Calculations with r2SCAN, carried out in the unnamed code, yielded the c-axis phonon-limited resistivity at 300 K and electron mean free path at 300 K of the 13 crystals that contain molybdenum shown in the table. The mean atomic mass follows from the composition and is therefore not a calculated result.

```
crystal             c-axis phonon-limited resistivity at 300 K (μΩ cm)  mean atomic mass (u)  electron mean free path at 300 K (nm)
VMo2 (I4/mmm)                                                        5                    81                                  17.65
Ta2Mo3 (I4/mmm)                                                      7                   130                                  15.94
WMo (P4/nmm)                                                         6                   140                                  14.91
TaMo (P4/nmm)                                                        7                   138                                  13.05
WMoB (P3m1)                                                          9                    97                                   9.27
TiVMoC2 (R3m)                                                       19                    44                                   7.38
Ru3Mo (Cu3Au type)                                                  12                   100                                   6.44
WMoC2 (P-3m1)                                                       29                    76                                   5.48
TaMo2SiC4 (P3m1)                                                   311                    56                                   5.32
Ta3Mo (P4/mmm)                                                      12                   160                                   4.69
AlWMoC (P3m1)                                                       91                    80                                   4.06
NbAlMo2 (P4/mmm)                                                    20                    78                                   3.52
TaMoN2 (P-6)                                                        43                    76                                   2.17
```

Crystals with a longer electron mean free path at 300 K tend to have a lower c-axis phonon-limited resistivity at 300 K. The tendency is not followed by TaMo2SiC4 and NbAlMo2. Although the electron mean free path at 300 K of TaMo2SiC4 is longer (5.32 nm against 3.52 nm), its c-axis phonon-limited resistivity at 300 K is higher than that of NbAlMo2 (311 μΩ cm against 20 μΩ cm). The longest electron mean free path at 300 K in the table is found for VMo2 (17.65 nm), the shortest for TaMoN2 (2.17 nm).